The table below lists the effective hole mass, elastic constant C13 and elastic constant C12 of 16 crystals that contain aluminium, which we calculate with LDA in CP2K.

| crystal | structure | hole mass (mₑ) | C13 (GPa) | C12 (GPa) |
|---|---|---|---|---|
| AlGa2Sb3 | I-4m2 | 0.08 | 40.2 | 21.4 |
| Al3SbAs2 | I-4m2 | 0.22 | 49.6 | 26.5 |
| Al2BAs2P | I-4m2 | 0.27 | 64.5 | 30.6 |
| Al2InAs2P | I-4m2 | 0.20 | 56.2 | 32.3 |
| Al2InSb3 | P3m1 | 0.13 | 28.6 | 33.7 |
| AlGa2Sb3 | P3m1 | 0.07 | 27.9 | 34.2 |
| Al3SbAs2 | P3m1 | 0.23 | 34.0 | 40.5 |
| Al2InAs3 | P3m1 | 0.16 | 36.7 | 43.8 |
| AlGaInP3 | P3m1 | 0.24 | 43.7 | 50.8 |
| AlGa2N3 | I-4m2 | 0.48 | 155.8 | 56.4 |
| ScAlP2 | P3m1 | 2.17 | 63.0 | 56.8 |
| GaAlP2 | P3m1 | 0.31 | 41.4 | 58.4 |
| ScAlN2 | P4/mmm | 0.29 | 140.1 | 68.4 |
| AlBAsN | P-6m2 | 0.15 | 6.3 | 139.3 |
| AlBN2 | P3m1 | 0.87 | 107.4 | 154.4 |
| YAlN2 | P-6m2 | 0.26 | 88.7 | 179.6 |

The table places ScAlP2 at one end of the effective hole mass range, with 2.17 mₑ, and AlGa2Sb3 (P3m1) at the other, with 0.07 mₑ. Crystals with a higher elastic constant C13 mostly have a larger effective hole mass as well.

The tendency does not hold for ScAlN2 and ScAlP2. With 140.1 GPa against 63.0 GPa, ScAlN2 has the higher elastic constant C13, yet its effective hole mass (0.29 mₑ) is smaller than that of ScAlP2 (2.17 mₑ). We see the same break for Al2InAs2P compared with GaAlP2. The elastic constant C13 of Al2InAs2P is higher, at 56.2 GPa against 41.4 GPa for GaAlP2, while its effective hole mass is smaller, at 0.20 mₑ against 0.31 mₑ.